Using CP2K 2026.2 at the rev-vdW-DF2 level, we calculated the minimum direct gap, effective hole mass and effective electron mass of 9 crystals of space group R3m. The results are tabulated below. Before these calculations, all structures had been relaxed with r2SCAN. The calculations do not produce the mean atomic mass, which is determined by the formula of each crystal.

| crystal | minimum direct gap (eV) | mean atomic mass (u) | hole mass (mₑ) | electron mass (mₑ) |
|---|---|---|---|---|
| Ga7As6P | 0.441 | 69.2 | 0.075 | 0.03 |
| Al7As6P | 2.025 | 47.8 | 0.267 | 0.32 |
| Al7Sb3P4 | 0.424 | 48.4 | 0.322 | 0.36 |
| Ge3Sn2Te4Se | 0.585 | 104.5 | 0.379 | 0.30 |
| Sc3AlInN5 | 1.618 | 34.7 | 0.601 | 0.47 |
| Cs3RbLi2In2I12 | 1.024 | 112.5 | 0.939 | 0.41 |
| Cs3RbLi2In2Br12 | 2.131 | 84.3 | 1.236 | 0.51 |
| Na2Hf3Cl8 | 0.507 | 66.5 | 2.127 | 0.74 |
| CsLuBr2Cl2 | 4.317 | 89.8 | 2.135 | 0.34 |

The largest effective hole mass in the table belongs to CsLuBr2Cl2, at 2.135 mₑ, and the smallest to Ga7As6P, at 0.075 mₑ. There is a broad tendency for a larger effective hole mass to go with a larger effective electron mass. The tendency does not hold for CsLuBr2Cl2 and Sc3AlInN5. The effective hole mass is 2.135 mₑ for CsLuBr2Cl2 and 0.601 mₑ for Sc3AlInN5, while the effective electron mass is 0.34 mₑ and 0.47 mₑ respectively, so the effective electron mass of CsLuBr2Cl2 is smaller. For Na2Hf3Cl8, the effective hole mass is 2.127 mₑ and the effective electron mass 0.74 mₑ. For CsLuBr2Cl2, the figures are 2.135 mₑ and 0.34 mₑ, so a similar effective hole mass comes with a clearly different effective electron mass.